### Calculated electron–phonon coupling constant, density and electron mean free path at 300 K of crystals that contain zirconium

The following table presents calculated values of the electron–phonon coupling constant, density and electron mean free path at 300 K for 15 crystals that contain zirconium. The calculations were performed in the unnamed plane-wave code with r2SCAN.

\begin{tabular}{lrrr}
\hline
crystal & electron–phonon coupling λ & density (g/cm³) & electron mean free path at 300 K (nm) \\
\hline
ZrHf3C4 (Cmmm) & 0.193 & 11.084 & 22.5 \\
ZrTiSi4 (Amm2) & 0.170 & 4.496 & 14.8 \\
ZrNb5N6 (P-6m2) & 0.231 & 8.156 & 10.8 \\
ZrNiSi4 (R-3m) & 0.246 & 4.648 & 10.4 \\
ZrTaCN (P3m1) & 0.350 & 10.684 & 10.4 \\
ZrTiSi3Ge (C2) & 0.375 & 5.193 & 9.7 \\
Zr4C3O (Cmmm) & 0.396 & 6.744 & 9.2 \\
ZrTiSi (P-62m) & 0.214 & 5.259 & 6.9 \\
ZrS (NiAs type) & 0.927 & 5.776 & 6.5 \\
Zr4CN3 (Pm-3m) & 0.643 & 7.069 & 6.0 \\
Zr3Al3Ag2Pd (P-62m) & 0.247 & 6.814 & 5.7 \\
ZrTa2C3 (P-3m1) & 0.685 & 11.590 & 5.2 \\
ZrNbC2 (P4/mmm) & 0.805 & 7.150 & 4.5 \\
ZrPtGe2 (P4/nmm) & 0.702 & 10.305 & 4.4 \\
ZrHf3N4 (P4/mmm) & 0.919 & 12.108 & 4.3 \\
\hline
\end{tabular}

A tendency can be observed for the electron–phonon coupling constant to be smaller in crystals whose electron mean free path at 300 K is longer, though not without exceptions. Compared with ZrTiSi, ZrTaCN has the longer electron mean free path at 300 K (10.4 nm against 6.9 nm) and nevertheless the larger electron–phonon coupling constant (0.350 against 0.214), contrary to the tendency. The mean electron–phonon coupling constant is 0.251 for the 4 crystals that contain silicon and 0.554 for those that do not. Among these crystals, the electron–phonon coupling constant is largest for ZrS (0.927) and smallest for ZrTiSi4 (0.170).